### Computed values for crystals of space group F-43m: maximum zone-centre phonon frequency without LO shift and lattice parameter a

For 12 crystals of space group F-43m, we collect here the maximum zone-centre phonon frequency without LO shift and lattice parameter a as calculated with CHGNet 0.3.0 using the chgnet package.

```
crystal     max. phonon at Γ, no LO shift (cm⁻¹)   a (Å)
Cr4AlCuS8                                    320  9.9528
CsRbVF6                                      608  8.9908
CsRbSiF6                                     691  8.8297
CdCo4HgO8                                    544  8.5117
NaLuCo4O8                                    687  8.4487
SrFePbBiO6                                   604  8.2398
SrFeSnBiO6                                   678  8.2127
BaCaNbFeO6                                   807  8.0912
CaNbFePbO6                                   838  8.0191
NaLaTaRuO6                                   852  7.9787
NaLaTiTaO6                                   668  7.9445
NaLaTaAlO6                                   930  7.7784
```

The maximum zone-centre phonon frequency without LO shift spans from 320 cm⁻¹ for Cr4AlCuS8 up to 930 cm⁻¹ for NaLaTaAlO6. There is a general trend for the lattice parameter a to be smaller where the maximum zone-centre phonon frequency without LO shift is higher. Not every crystal follows this pattern. Compare CsRbSiF6 and SrFePbBiO6, whose maximum zone-centre phonon frequency without LO shift values are 691 cm⁻¹ and 604 cm⁻¹, respectively. Although the maximum zone-centre phonon frequency without LO shift of CsRbSiF6 is higher, its lattice parameter a (8.8297 Å) is larger than that of SrFePbBiO6 (8.2398 Å). The mean maximum zone-centre phonon frequency without LO shift is 734 cm⁻¹ among the 9 crystals that contain oxygen and 540 cm⁻¹ among the rest.